# Computed mean nearest-neighbour distance, formation energy, density and density of states near the Fermi level of crystals of two elements

This table holds mean nearest-neighbour distance, formation energy, density and density of states near the Fermi level of 16 crystals of two elements. None of it is measured. I calculated everything with PBEsol in VASP 6.6.1.

```json
[
  {"crystal": "TiS (R-3m)", "mean nearest-neighbour distance (Å)": 2.405, "formation energy (eV/atom)": -1.49, "density (g/cm³)": 4.532, "DOS within 0.2 eV of the Fermi level (states/eV per atom)": 0.79},
  {"crystal": "AlIn (Cmmm)", "mean nearest-neighbour distance (Å)": 3.045, "formation energy (eV/atom)": 0.19, "density (g/cm³)": 5.465, "DOS within 0.2 eV of the Fermi level (states/eV per atom)": 0.47},
  {"crystal": "NiAs (zinc blende)", "mean nearest-neighbour distance (Å)": 2.259, "formation energy (eV/atom)": 0.07, "density (g/cm³)": 6.253, "DOS within 0.2 eV of the Fermi level (states/eV per atom)": 0.78},
  {"crystal": "NbP (Pnma)", "mean nearest-neighbour distance (Å)": 2.481, "formation energy (eV/atom)": -0.95, "density (g/cm³)": 6.492, "DOS within 0.2 eV of the Fermi level (states/eV per atom)": 0.38},
  {"crystal": "GeSn (Amm2)", "mean nearest-neighbour distance (Å)": 2.722, "formation energy (eV/atom)": 0.11, "density (g/cm³)": 7.004, "DOS within 0.2 eV of the Fermi level (states/eV per atom)": 0.39},
  {"crystal": "FeB (Cmcm)", "mean nearest-neighbour distance (Å)": 1.964, "formation energy (eV/atom)": -0.45, "density (g/cm³)": 7.139, "DOS within 0.2 eV of the Fermi level (states/eV per atom)": 0.80},
  {"crystal": "Ga2Ru (P4/mmm)", "mean nearest-neighbour distance (Å)": 2.528, "formation energy (eV/atom)": -0.31, "density (g/cm³)": 8.035, "DOS within 0.2 eV of the Fermi level (states/eV per atom)": 0.36},
  {"crystal": "Nb3Ni4 (I4/mmm)", "mean nearest-neighbour distance (Å)": 2.568, "formation energy (eV/atom)": -0.21, "density (g/cm³)": 9.002, "DOS within 0.2 eV of the Fermi level (states/eV per atom)": 0.70},
  {"crystal": "HfTi (R-3m)", "mean nearest-neighbour distance (Å)": 2.988, "formation energy (eV/atom)": 0.11, "density (g/cm³)": 9.808, "DOS within 0.2 eV of the Fermi level (states/eV per atom)": 1.61},
  {"crystal": "InAg3 (Fm-3m)", "mean nearest-neighbour distance (Å)": 2.850, "formation energy (eV/atom)": -0.05, "density (g/cm³)": 10.213, "DOS within 0.2 eV of the Fermi level (states/eV per atom)": 0.26},
  {"crystal": "FePb (P6/mmm)", "mean nearest-neighbour distance (Å)": 2.716, "formation energy (eV/atom)": 0.33, "density (g/cm³)": 11.412, "DOS within 0.2 eV of the Fermi level (states/eV per atom)": 0.78},
  {"crystal": "GaHg3 (I4/mmm)", "mean nearest-neighbour distance (Å)": 3.014, "formation energy (eV/atom)": 0.04, "density (g/cm³)": 12.436, "DOS within 0.2 eV of the Fermi level (states/eV per atom)": 0.31},
  {"crystal": "TaRu2 (cubic Laves)", "mean nearest-neighbour distance (Å)": 2.666, "formation energy (eV/atom)": -0.04, "density (g/cm³)": 14.044, "DOS within 0.2 eV of the Fermi level (states/eV per atom)": 1.17},
  {"crystal": "Ta3Si (Pm-3n)", "mean nearest-neighbour distance (Å)": 2.612, "formation energy (eV/atom)": -0.30, "density (g/cm³)": 14.512, "DOS within 0.2 eV of the Fermi level (states/eV per atom)": 1.05},
  {"crystal": "RuRe (P-3m1)", "mean nearest-neighbour distance (Å)": 2.650, "formation energy (eV/atom)": -0.03, "density (g/cm³)": 17.093, "DOS within 0.2 eV of the Fermi level (states/eV per atom)": 0.75},
  {"crystal": "CoIr2 (CdI2 type)", "mean nearest-neighbour distance (Å)": 2.559, "formation energy (eV/atom)": 0.04, "density (g/cm³)": 18.866, "DOS within 0.2 eV of the Fermi level (states/eV per atom)": 1.09}
]
```

The mean nearest-neighbour distance is largest for AlIn, with 3.045 Å, and smallest for FeB, with 1.964 Å. The formation energy and the mean nearest-neighbour distance tend to rise together in this table. NiAs and Ta3Si go against this. NiAs has the higher formation energy (0.07 eV/atom against −0.30 eV/atom), yet its mean nearest-neighbour distance is smaller: 2.259 Å against 2.612 Å. The tendency fails likewise for FePb and GaHg3. Of the two, FePb has the higher formation energy (0.33 eV/atom versus 0.04 eV/atom), but its mean nearest-neighbour distance is smaller, at 2.716 Å versus 3.014 Å.